## Calculated minimum optical phonon frequency and Poisson's ratio of crystals that contain tantalum

The table below lists 18 crystals that contain tantalum with their minimum optical phonon frequency and Poisson's ratio, all calculated with r2SCAN in VASP.

```
crystal   structure  min. optical phonon at Γ (cm⁻¹)  Poisson's ratio
TaHg3    Cu3Au type                            64.54           0.3469
TiTaRu2     Heusler                           165.51           0.3453
TaPd         P4/mmm                           126.19           0.3431
TaPt           Pmma                            56.22           0.3271
TaNbBi2        Imm2                            80.79           0.3236
TaPt         P4/mmm                           115.98           0.2974
HfTaGe2      P4/mmm                            61.11           0.2899
Ta2C      CdI2 type                           122.67           0.2669
TaNbP2         Imm2                           158.64           0.2574
HfTaB2       P4/mmm                           142.39           0.2422
TaP         WC type                           321.44           0.2412
ZrTaCN       P4/mmm                           172.60           0.2363
TaNbC2       P4/mmm                           177.97           0.2361
TaB2         P6/mmm                           407.21           0.2351
TaN         WC type                           527.30           0.2126
ZrTaC2         R-3m                           142.10           0.2053
TiTaC2       P4/mmm                           239.03           0.2001
TaAl3        I4/mmm                           164.33           0.1820
```

Looking at the Poisson's ratio, TaHg3 comes out on top with 0.3469, and TaAl3 comes last with 0.1820. Broadly speaking, the crystals whose Poisson's ratio is higher are the ones whose minimum optical phonon frequency is lower.

One exception is TiTaRu2 compared with Ta2C: TiTaRu2 has the higher Poisson's ratio of the two (0.3453 against 0.2669), yet its minimum optical phonon frequency is higher (165.51 cm⁻¹ against 122.67 cm⁻¹). The same happens with TaP and ZrTaC2. The Poisson's ratio of TaP, at 0.2412, is higher than the 0.2053 of ZrTaC2, but the minimum optical phonon frequency of TaP is higher, at 321.44 cm⁻¹ against 142.10 cm⁻¹. Among the 5 crystals that contain carbon, the mean Poisson's ratio comes to 0.2289. The other crystals reach a mean of 0.2803. With Poisson's ratios of 0.2363 and 0.2351, ZrTaCN and TaB2 are almost level, but the minimum optical phonon frequency separates them clearly: 172.60 cm⁻¹ against 407.21 cm⁻¹.